Results for point defects in crystals that contain potassium: substitution energy and change in volume per atom

Using VASP 6.6.1 with r2SCAN, I obtained the substitution energy and change in volume per atom of 10 point defects in crystals that contain potassium, listed in the table below.

| crystal | crystal structure | defect | substitution energy (eV) | change in volume (%) |
|---|---|---|---|---|
| KBe2BO3F2 | R32 | Ba-doped, cell of 36 atoms | 1.0 | 4.8 |
| K2ZrO3 | Pnma | Ca-doped, cell of 24 atoms | 0.0 | 4.1 |
| K4Na4AsPCl2 | Pm | Te-doped, cell of 24 atoms | 0.9 | 2.5 |
| K4ZnAsP | R3m | Cs-doped, cell of 28 atoms | 0.2 | 1.9 |
| KFeSe2 | C2/c | Ti-doped, cell of 32 atoms | -2.1 | 1.5 |
| KCu4S3 | P4/mmm | Se-doped, cell of 32 atoms | 0.3 | 1.0 |
| KSrNbPO6 | F-43m | Ta-doped, cell of 40 atoms | 0.0 | 0.2 |
| KBrO3 | R3m | Na-doped, cell of 35 atoms | 0.6 | -0.6 |
| KIF4 | I4/mcm | Se-doped, cell of 24 atoms | 0.3 | -2.1 |
| K2PdCl4 | P4/mmm | Na-doped, cell of 28 atoms | 0.6 | -2.3 |

I obtain the highest substitution energy for Ba-doped KBe2BO3F2, with 1.0 eV, and the lowest for Ti-doped KFeSe2, with -2.1 eV. I could not identify a clear trend linking the substitution energies to the changes in volume per atom in this set.